Computed electron affinity, ionisation energy and minimum direct gap of sheets that contain sulfur

This file holds electron affinity, ionisation energy and minimum direct gap for 18 sheets that contain sulfur. The values come from HSE06 calculations run in VASP. The structures used here come from an earlier relaxation with PBEsol.

| crystal | electron affinity (eV) | ionisation energy (eV) | minimum direct gap (eV) |
|---|---|---|---|
| GeSnBi4S8 | 5.06 | 6.132 | 1.34 |
| ZrTiSn2S8 | 5.48 | 7.170 | 1.84 |
| FePS3 | 4.06 | 6.474 | 2.50 |
| ZrHf2Ti2S10 | 5.22 | 6.611 | 1.86 |
| Zr2Hf2Se5S3 | 4.96 | 6.214 | 1.29 |
| Hf3SnS8 | 6.11 | 7.073 | 0.97 |
| Sn4TeSe4S3 | 5.07 | 6.433 | 1.40 |
| PtSnSe2S2 | 4.46 | 6.012 | 1.96 |
| Zr3SnS8 | 6.20 | 7.085 | 0.89 |
| Bi2S3 | 5.11 | 6.841 | 2.04 |
| GeSnS4 | 5.21 | 7.077 | 2.02 |
| Hf4Se3S5 | 4.87 | 6.412 | 1.60 |
| As2S3 | 3.41 | 6.264 | 2.94 |
| BiSb3S6 | 4.90 | 6.155 | 1.55 |
| HfSnSeS3 | 6.02 | 6.878 | 0.86 |
| Sn2SeS3 | 5.01 | 6.687 | 1.98 |
| TiSn2S6 | 5.51 | 6.944 | 1.80 |
| TiSeS | 5.43 | 6.704 | 1.70 |

Sorting by electron affinity roughly sorts by ionisation energy too. Crystals with a larger electron affinity mostly have a higher ionisation energy. One exception is GeSnBi4S8. It has a larger electron affinity than FePS3 (5.06 eV against 4.06 eV), but its ionisation energy is lower (6.132 eV against 6.474 eV). The ionisation energy is highest for ZrTiSn2S8 and lowest for PtSnSe2S2. The values are 7.170 eV and 6.012 eV.